We calculated the mean nearest-neighbour distance, minimum optical phonon frequency and shear modulus of 12 crystals that contain tantalum with PET-OMat-S+D3(BJ), using UPET 0.3.1, and collect the values below.

\begin{tabular}{lrrrr}
\hline
crystal & structure & mean nearest-neighbour distance (Å) & min. optical phonon at Γ (cm⁻¹) & shear modulus (GPa) \\
\hline
TaNb2BiO10 & P-4 & 1.9006 & 48.0 & 28.49 \\
TaVO4 & R-3m & 2.0795 & 79.1 & 119.61 \\
TaIrS4 & Pmn2\_1 & 2.3923 & 21.2 & 29.79 \\
TaPBr8 & P2/m & 2.4910 & -91.6 & 10.10 \\
TaGaC2 & P6\_3mc & 2.0265 & 49.6 & 52.17 \\
TaNbSb2 & C2 & 2.7730 & 62.7 & 65.76 \\
TaGaCl8 & P2 & 2.2397 & 48.7 & 4.29 \\
TaVMo2O11 & R3m & 1.7797 & 28.4 & 31.69 \\
TaAsBr8 & P2/m & 2.5208 & -60.0 & 9.29 \\
TaNbP2 & Imm2 & 2.5137 & 162.6 & 119.76 \\
Ti2TaVO8 & Cm & 1.8817 & 95.7 & 60.43 \\
TaNb2Sb3 & Cm & 2.7746 & 70.0 & 63.64 \\
\hline
\end{tabular}

Crystals with a higher minimum optical phonon frequency mostly have a higher shear modulus as well. TaGaCl8 and TaIrS4 go against this tendency. TaGaCl8 has the higher minimum optical phonon frequency (48.7 cm⁻¹ against 21.2 cm⁻¹), yet its shear modulus, 4.29 GPa, is lower than that of TaIrS4, 29.79 GPa. Another exception appears for Ti2TaVO8 and TaNbSb2. The minimum optical phonon frequency of Ti2TaVO8 is higher (95.7 cm⁻¹ against 62.7 cm⁻¹), while its shear modulus of 60.43 GPa is lower than the 65.76 GPa of TaNbSb2.

Negative entries in the phonon table stand for imaginary frequencies. Where they appear, the structure is not stable in this form. Calculations of this kind do not show whether all of these crystals can be made. Some exist only on paper.